### Table of density of states near the Fermi level and defect formation energy for point defects in crystals that contain carbon

Below are 14 point defects in crystals that contain carbon with their density of states near the Fermi level and defect formation energy, all computed with r2SCAN using VASP 6.6.1.

\begin{tabular}{lrrrr}
\hline
crystal & crystal structure & defect & DOS within 0.4 eV of the Fermi level (states/eV per atom) & defect formation energy (eV) \\
\hline
Ti7WC4 & R3m & C vacancy (next to 5 Ti and 1 W), cell of 23 atoms & 0.66 & 2.927 \\
Hf3GaC & Cmcm & C vacancy, cell of 29 atoms & 0.54 & 3.190 \\
W2C & P-31m & W interstitial, cell of 28 atoms & 0.43 & 6.845 \\
NbC & rock salt & C vacancy, cell of 53 atoms & 0.38 & -1.192 \\
TaNb2C3 & P2/m & C vacancy (site 2 of 4), cell of 23 atoms & 0.34 & 0.423 \\
TaNbC2 & P2/m & Nb vacancy (site 2 of 2), cell of 23 atoms & 0.29 & 4.297 \\
HfTaNbC3 & Imm2 & Hf-on-Ta antisite, cell of 30 atoms & 0.27 & -0.907 \\
Ta2NbC3 & P-3m1 & Nb vacancy, cell of 23 atoms & 0.26 & 4.113 \\
Zr3MoC4 & R-3m & Mo-on-Zr antisite (site 1 of 2), cell of 32 atoms & 0.26 & 2.124 \\
TiNbC2 & R-3m & Nb vacancy, cell of 27 atoms & 0.24 & 6.201 \\
Si4Ge2SnC3 & P3m1 & Si vacancy (site 3 of 4), cell of 29 atoms & 0.24 & 2.248 \\
TaWMo2C4 & P3m1 & Ta vacancy, cell of 31 atoms & 0.22 & 4.200 \\
HfTaC2 & P4/mmm & Hf-on-Ta antisite, cell of 32 atoms & 0.20 & -1.035 \\
Ge7C & P3m1 & C interstitial, cell of 33 atoms & 0.14 & 0.946 \\
\hline
\end{tabular}

The C vacancy in Ti7WC4 has the highest density of states near the Fermi level in the table (0.66 states/eV per atom), and the C interstitial in Ge7C has the lowest density of states near the Fermi level (0.14 states/eV per atom). No pattern connecting defect formation energy and density of states near the Fermi level emerges from this table. If the table is split, the 3 crystals that contain tungsten come to a mean density of states near the Fermi level of 0.44 states/eV per atom, the rest to 0.29 states/eV per atom.

The defects are neutral, and their energies are for atoms exchanged with the pure elements.